What follows is a set of 12 point defects in crystals that contain cobalt, with the density of states near the Fermi level and substitution energy of each worked out by calculation with r2SCAN in GPAW 26.7.0.

| crystal | crystal structure | defect | DOS within 0.4 eV of the Fermi level (states/eV per atom) | substitution energy (eV) |
|---|---|---|---|---|
| CoNiSi4 | Pmmn | Ru-doped, cell of 24 atoms | 0.2 | 0.5 |
| Co3NiSi8 | Pm-3m | Ga-doped, cell of 24 atoms | 0.3 | 0.6 |
| Al6CoNi | P-6m2 | Pt-doped, cell of 32 atoms | 0.3 | -0.9 |
| CoSi2 | fluorite | Ni-doped, cell of 24 atoms | 0.3 | -0.2 |
| AlCo2Si2 | P-3m1 | Zn-doped, cell of 45 atoms | 0.4 | 1.0 |
| Al5Co2 | P6_3/mmc | Ni-doped, cell of 28 atoms | 0.4 | 0.8 |
| ScCo3B2 | P6/mmm | Ta-doped, cell of 36 atoms | 0.5 | 0.8 |
| Ti3Co3SiGe2 | P-6 | Ga-doped, cell of 27 atoms | 0.7 | 0.4 |
| Ti4Co7Ge6 | Im-3m | Ga-doped, cell of 34 atoms | 0.7 | 0.1 |
| Nb4CoP | P4/mcc | Te-doped, cell of 24 atoms | 0.8 | 3.1 |
| Zr6In2Co | P-62m | Hf-doped, cell of 27 atoms | 1.1 | 0.2 |
| V7Co | Im-3m | Mo-doped, cell of 32 atoms | 1.2 | -0.3 |

Mo-doped V7Co has the highest density of states near the Fermi level in the table, 1.2 states/eV per atom, and Ru-doped CoNiSi4 the lowest density of states near the Fermi level, 0.2 states/eV per atom. There is no obvious pattern linking the substitution energy to the density of states near the Fermi level in this set. Those 3 crystals that contain nickel come out at 0.3 states/eV per atom for the mean density of states near the Fermi level, and the remaining crystals at 0.7 states/eV per atom. All defects considered are neutral. Their energies are given for atoms swapped with the pure elements.